Effective hole mass and band gap in crystals of space group Pnma

This table covers 6 crystals of space group Pnma. Its columns give the effective hole mass and band gap. The numbers come from LDA calculations run in GPAW. Before these calculations, the structures were relaxed. The method used for that step was rev-vdW-DF2.

```json
[
  {"crystal": "P2S3", "hole mass (mₑ)": 0.61, "band gap (eV)": 0.6},
  {"crystal": "SnCl2", "hole mass (mₑ)": 1.39, "band gap (eV)": 2.9},
  {"crystal": "Sn2S3", "hole mass (mₑ)": 0.70, "band gap (eV)": 0.4},
  {"crystal": "PbBr2", "hole mass (mₑ)": 1.07, "band gap (eV)": 2.2},
  {"crystal": "MgGeO2", "hole mass (mₑ)": 0.94, "band gap (eV)": 1.2},
  {"crystal": "SnI2", "hole mass (mₑ)": 0.97, "band gap (eV)": 1.7}
]
```

The band gap and the effective hole mass tend to move together. Where the band gap is larger, the effective hole mass is usually larger too. A few crystals may not follow this. Here is one exception. The band gap of P2S3 is 0.6 eV, and that of Sn2S3 is 0.4 eV. So P2S3 has the larger band gap. But the effective hole mass of P2S3 is smaller: 0.61 mₑ, compared with 0.70 mₑ for Sn2S3. Which crystal has the largest band gap? The answer is SnCl2, with 2.9 eV. The smallest band gap is found for Sn2S3, with 0.4 eV.

The method LDA usually underestimates band gaps. That is, its band gaps are usually smaller than measured ones.